I ran PBE calculations in GPAW 26.7.0 for 17 films that contain antimony. The table gives the resulting minimum direct gap, electron affinity and surface energy for each of them.

```
crystal            crystal structure    film  minimum direct gap (eV)  electron affinity (eV)  surface energy (J/m²)
Sn2Sb2Se5(010)                    Cm   5.9 Å                     1.17                   3.640                   0.05
GaAlSb2(010)                      Cm   4.4 Å                     1.39                   3.814                   0.41
AlSb(10-10)                 wurtzite  11.4 Å                     1.11                   3.817                   0.47
Ga2InSb2As(11-20)               P3m1   4.4 Å                     1.40                   3.817                   0.30
Ga2BiSb(110)                   I-42d   4.5 Å                     1.16                   3.834                   0.31
AlGaInSb3(11-20)                P3m1   9.0 Å                     0.93                   3.918                   0.41
Al2InSb3(11-20)                 P3m1   9.0 Å                     1.20                   3.937                   0.44
AlGa2SbAs2(100)                I-4m2   8.4 Å                     0.82                   3.973                   0.54
Al3Ga2Sb5(010)                    Cm   8.8 Å                     0.97                   3.980                   0.50
In3SbP2(11-20)                  P3m1   8.7 Å                     0.93                   4.001                   0.40
GaInSb2(11-20)                   R3m  11.4 Å                     0.48                   4.066                   0.38
In3Sb2P(100)                   I-4m2   9.1 Å                     0.47                   4.135                   0.38
CuSbS2(100)                     Pnma   9.2 Å                     0.38                   4.167                   0.32
InSb(10-10)                 wurtzite  16.1 Å                     0.29                   4.242                   0.31
ZnSnSb2(110)                   I-42d   4.5 Å                     0.80                   4.266                   0.37
LiSbSe2(010)                      Cm   8.6 Å                     0.43                   4.523                   0.17
Al2SbP(010)                       Cm   6.2 Å                     0.21                   5.030                   0.67
```

A larger electron affinity tends to come with a smaller minimum direct gap here, although the pattern is not strict. Among the exceptions I count Al2InSb3(11-20) and AlSb(10-10). Here the crystal with the larger electron affinity, Al2InSb3(11-20) (3.937 eV against 3.817 eV), has the larger minimum direct gap (1.20 eV against 1.11 eV).